Table of elastic constant C11, elastic constant C12 and transverse speed of sound for crystals that contain scandium

For 9 crystals that contain scandium, the table gives the elastic constant C11, elastic constant C12 and transverse speed of sound as calculated in the unnamed code at the r2SCAN+D3(BJ) level.

| crystal | structure | C11 (GPa) | C12 (GPa) | transverse speed of sound (km/s) |
|---|---|---|---|---|
| ScGaAu2Se4 | P-3m1 | 74.8 | 32 | 1.47 |
| ScGaAu2S4 | P-3m1 | 95.8 | 38 | 1.87 |
| ScGaAu2O4 | P-3m1 | 233.2 | 94 | 2.32 |
| ScGaN2 | P3m1 | 270.7 | 124 | 3.66 |
| YScGaN3 | P3m1 | 360.3 | 146 | 3.88 |
| YScInN3 | P3m1 | 369.2 | 114 | 4.25 |
| Sc2ZnO4 | spinel | 250.6 | 127 | 4.26 |
| YSc2GaN4 | I4/mmm | 341.3 | 92 | 4.92 |
| YScAlN3 | P3m1 | 383.5 | 139 | 5.05 |

There is a tendency for the transverse speed of sound to be higher when the elastic constant C11 is higher. YScGaN3 and Sc2ZnO4 run counter to this tendency. The elastic constant C11 of YScGaN3 (360.3 GPa) exceeds that of Sc2ZnO4 (250.6 GPa), whereas the transverse speed of sound of YScGaN3 (3.88 km/s) is lower than that of Sc2ZnO4 (4.26 km/s).